The lattice parameter a and phonon-limited hole mobility at 300 K of crystals of space group P3m1

For 14 crystals of space group P3m1, the lattice parameter a and phonon-limited hole mobility at 300 K were calculated with PBEsol using Quantum ESPRESSO, and the results are gathered in the following table. For the mobility, the bands were fitted to HSE06 in VASP, and the electron–phonon couplings come from a GGA in Quantum ESPRESSO.

```
crystal  a (Å)  hole mobility at 300 K (cm²/(V s))
MgZnSe2  4.081                                34.2
AlInAsP  4.076                               187.6
Al2InN3  3.227                                26.3
In3AsP2  4.202                               290.7
CdZnS2   3.935                                27.3
Ga3AsP2  3.898                               438.1
AlInP2   3.999                               147.1
MgZnSeS  3.968                                22.4
ZnCdSeS  4.011                                48.6
Ga2InN3  3.292                                47.9
AlIn2N3  3.388                                53.5
ZnBeS2   3.594                                52.5
ZnBeSe2  3.793                               123.7
GaBSbP   3.737                              1829.5
```

For the crystals considered here, knowing the lattice parameter a says little about the phonon-limited hole mobility at 300 K, as no consistent relation between them can be seen. Averaging the phonon-limited hole mobility at 300 K separately gives 771.8 cm²/(V s) for the 3 crystals that contain gallium and 92.2 cm²/(V s) for the rest of the table. Within this set, GaBSbP has the highest phonon-limited hole mobility at 300 K, at 1829.5 cm²/(V s), whereas MgZnSeS has the lowest phonon-limited hole mobility at 300 K, at 22.4 cm²/(V s).